### Effective electron mass, minimum direct gap, volume per atom and effective hole mass in crystals that contain germanium from calculations

I calculated the effective electron mass, minimum direct gap, volume per atom and effective hole mass of 9 crystals that contain germanium with rev-vdW-DF2. The program used was VASP. The results are collected in the table.

| crystal | structure | electron mass (mₑ) | minimum direct gap (eV) | volume per atom (Å³) | hole mass (mₑ) |
|---|---|---|---|---|---|
| GeSnBi4Te8 | C2/m | 0.12 | 0.40 | 33.324 | 0.1 |
| Ge4TeSe3 | P4mm | 0.20 | 0.54 | 24.074 | 0.1 |
| GeSnBi4S8 | C2/m | 0.22 | 0.59 | 25.041 | 0.5 |
| Si3GeS8 | I-42m | 0.49 | 1.32 | 21.134 | 0.9 |
| CdGeO2 | P4mm | 0.55 | 1.53 | 14.379 | 1.1 |
| MgGe2O3 | P4mm | 0.52 | 1.56 | 15.229 | 1.3 |
| MgGeO2 | Cmc2_1 | 0.42 | 2.40 | 12.041 | 1.0 |
| CaGeCl4 | P4/nmm | 0.67 | 3.23 | 23.994 | 1.3 |
| GeSiO3 | R-3 | 0.97 | 3.70 | 12.367 | 0.6 |

In most cases, a larger minimum direct gap goes with a smaller volume per atom. Comparing CaGeCl4 and CdGeO2 shows an exception. The minimum direct gap is larger for CaGeCl4 (3.23 eV) than for CdGeO2 (1.53 eV). The volume per atom, however, is larger for CaGeCl4 (23.994 Å³) than for CdGeO2 (14.379 Å³). I split the table into two groups. The 4 crystals that contain oxygen have a mean volume per atom of 13.504 Å³. For the rest, the mean is 25.513 Å³. Among these crystals, the volume per atom is largest for GeSnBi4Te8, with 33.324 Å³. It is smallest for MgGeO2, with 12.041 Å³.